Results for point defects in crystals that contain gallium: maximum gap near the Fermi level and maximum shift of a host atom

The table lists maximum gap near the Fermi level and maximum shift of a host atom for 8 point defects in crystals that contain gallium, calculated with PBEsol in VASP 6.6.1.

| crystal | crystal structure | defect | max. gap near the Fermi level (eV) | max. shift of a host atom (Å) |
|---|---|---|---|---|
| GaAl3N4 | Pm-3m | N interstitial, cell of 33 atoms | 1.169 | 0.644 |
| Ga4As3P | Pmm2 | As vacancy (site 2 of 2), cell of 31 atoms | 0.589 | 0.508 |
| Ga5As4P | Cm | As vacancy (site 4 of 4), cell of 29 atoms | 0.393 | 0.495 |
| Ga2O3 | Ia-3 | Ga vacancy (site 2 of 2), cell of 39 atoms | 2.506 | 0.209 |
| Al3Ga2Sb4As | R3m | As-on-Al antisite (site 2 of 3), cell of 30 atoms | 0.594 | 0.173 |
| GaInO3 | R3c | Ga-on-In antisite, cell of 40 atoms | 1.637 | 0.162 |
| Al2GaInP4 | P3m1 | P-on-In antisite, cell of 32 atoms | 0.352 | 0.140 |
| AlGa2N3 | Cmc2_1 | Ga-on-Al antisite, cell of 24 atoms | 2.478 | 0.047 |

The largest maximum gap near the Fermi level in the table belongs to the Ga vacancy in Ga2O3 (2.506 eV), the smallest to the P-on-In antisite in Al2GaInP4 (0.352 eV). Knowing the maximum shift of a host atom of a crystal in this set says little about its maximum gap near the Fermi level.